Calculated surface energy and work function of films that contain tin

The table below lists the surface energy and work function of 14 films that contain tin, calculated with PBEsol in VASP 6.6.1.

```
crystal            crystal structure    film  surface energy (J/m²)  work function (eV)
AlSnBrN2(100)                  I-4m2   3.7 Å                    0.4                5.03
GaSn2Pb2(100)                   P2/c  12.2 Å                    0.5                3.83
In2Sn(010)                      C2/m   8.4 Å                    0.5                3.96
AuSn(10-10)                NiAs type   7.5 Å                    0.7                4.24
InCuAgSn(100)                 Pmn2_1   6.2 Å                    0.8                4.21
PdSn4(001)                      Ccce   9.6 Å                    0.8                4.44
CuAgSn(001)                   I4/mmm  19.9 Å                    0.9                4.57
Cu2AuSn3(110)                   C2/m  12.4 Å                    0.9                4.45
LaCu2Sn2(100)                 P4/nmm   4.5 Å                    1.0                4.10
LiPd2Sn(110)                 Heusler   8.9 Å                    1.0                4.34
CuAuSn2(100)                    Pnnm  10.5 Å                    1.1                4.55
Ti2HgSn(110)                    Pmmm   7.3 Å                    1.3                4.28
LuAuSn(110)             half-Heusler  11.6 Å                    1.4                4.14
Zr2AuIrSn2(11-20)                R3m  11.3 Å                    1.9                4.29
```

In this set of crystals, the surface energy does not follow the work function in any clear way. Of all entries, AlSnBrN2(100) has the largest work function (5.03 eV) and GaSn2Pb2(100) the smallest (3.83 eV).